# Results for crystals that contain bromine: mean nearest-neighbour distance, formation energy and band gap

The table lists the mean nearest-neighbour distance, formation energy and band gap of 12 crystals that contain bromine, as calculated with WC in SIESTA.

\begin{tabular}{lrrrr}
\hline
crystal & structure & mean nearest-neighbour distance (Å) & formation energy (eV/atom) & band gap (eV) \\
\hline
K2BrCl & R-3m & 3.1860 & -2.08 & 4.706 \\
Cs2IBr & Heusler & 3.7847 & -2.02 & 4.192 \\
K3I2Br & P-3m1 & 3.4151 & -1.83 & 3.969 \\
Cs2ScCuBr6 & P4/mmm & 2.8072 & -1.71 & 0.000 \\
Sr2BrN & R-3m & 2.7633 & -1.68 & 1.973 \\
CsPbBr2Cl & P4/mmm & 3.1224 & -1.58 & 1.525 \\
K3SbBr6 & Fm-3m & 3.0544 & -1.54 & 2.805 \\
CaHBr & P6\_3/mmc & 2.5152 & -1.52 & 3.180 \\
Li2Br3 & R-3c & 2.6083 & -1.31 & 0.000 \\
MgPb2Br6 & P-3m1 & 2.9326 & -1.23 & 2.614 \\
Au2BrO3 & R-3m & 2.2017 & 0.08 & 0.000 \\
AgS4Br & I4\_1/a & 2.2853 & 0.19 & 0.000 \\
\hline
\end{tabular}

The mean nearest-neighbour distance ranges from 2.2017 Å for Au2BrO3 to 3.7847 Å for Cs2IBr. Where the formation energy is higher, the mean nearest-neighbour distance is usually smaller. One exception is given by CsPbBr2Cl and Cs2ScCuBr6, with values of formation energy of -1.58 eV/atom and -1.71 eV/atom and values of mean nearest-neighbour distance of 3.1224 Å and 2.8072 Å. Here the crystal with the higher formation energy, CsPbBr2Cl, has the larger mean nearest-neighbour distance.